## Point defects in crystals that contain niobium compared by gap between filled and empty levels and maximum atomic spin moment

For 10 point defects in crystals that contain niobium, we calculated gap between filled and empty levels and maximum atomic spin moment with HSE06@PBE, using GPAW 26.7.0. The results are given in the following table. The crystal structures used here had been relaxed beforehand with r2SCAN.

```
crystal    crystal structure                                      defect  gap between filled and empty levels (eV)  max. spin moment of an atom (μB)
NbS2I2                     –                             8.33% Te, sheet                                      0.98                             0.284
NbInO4                  P2/c                In vacancy, cell of 23 atoms                                      1.48                             0.681
YNbO4                   P2_1                Nb vacancy, cell of 23 atoms                                      3.05                             0.370
Lu2TaNbO8                 P2  Lu vacancy (site 2 of 2), cell of 23 atoms                                      1.43                             0.310
La2TaNbO8                 P2  La vacancy (site 2 of 2), cell of 23 atoms                                      2.13                             0.342
TaNbAl2O8                 Cm                                     6.25% P                                      1.66                             0.254
LaNbO4                I4_1/a           Nb interstitial, cell of 25 atoms                                      1.15                             0.370
KNbO3                   Amm2                Nb vacancy, cell of 29 atoms                                      2.77                             0.241
LiNbO3                   R3c                   N-doped, cell of 40 atoms                                      1.98                             0.271
NbSbO4                Pna2_1                                    12.5% Sn                                      1.16                             0.256
```

Among these crystals, the In vacancy in NbInO4 has the largest maximum atomic spin moment (0.681 μB), while the Nb vacancy in KNbO3 has the smallest (0.241 μB). The gap between filled and empty levels does not follow the maximum atomic spin moment in any evident way for this set of crystals.